Each row of the table belongs to one of 11 crystals of two elements and shows its volume per atom and density, as UPET calculates them with PET-OMAD-S.

```
crystal	volume per atom (Å³)	density (g/cm³)
LiMg (Cmme)	20.2	1.28
TaPd3 (I4/mmm)	14.9	13.92
PdSe2 (CdI2 type)	19.0	7.69
AlPb (P4/mmm)	24.1	8.07
IrSi (zinc blende)	18.6	9.85
KS (rock salt)	31.4	1.88
GaSb (NiAs type)	23.5	6.77
CuP2 (P2_1/c)	15.6	4.45
AlN (rock salt)	8.3	4.11
In2Te (CdI2 type)	29.6	6.69
CdTe5 (Pmna)	30.6	6.78
```

- Knowing the volume per atom of a crystal in this table tells us little about its density.
- A crystal's density is its mean atomic mass over its volume per atom. For masses in u and volumes in Å³, a factor of 1.6605 yields the value in g/cm³.
- Of all entries, KS has the largest volume per atom, at 31.4 Å³, and AlN the smallest volume per atom, at 8.3 Å³.